## Calculated maximum atomic spin moment and mean nearest-neighbour distance of single layers

Each row is one of 7 single layers, and the columns give its maximum atomic spin moment and mean nearest-neighbour distance as calculated with LDA using GPAW 26.7.0.

```
crystal,max. spin moment of an atom (μB),mean nearest-neighbour distance (Å)
CrCoS2Br2,2.52,2.30
MnGe2S4,2.41,2.35
MnGe2Te4,2.59,2.68
VCoS2Br2,1.53,2.30
MnGe2Se4,2.61,2.49
CeTe3,0.63,3.11
LiFeI4,3.05,2.68
```

Start with the extremes: the maximum atomic spin moment is largest for LiFeI4, at 3.05 μB, and smallest for CeTe3, at 0.63 μB. Knowing the mean nearest-neighbour distance of a crystal here tells you little about its maximum atomic spin moment.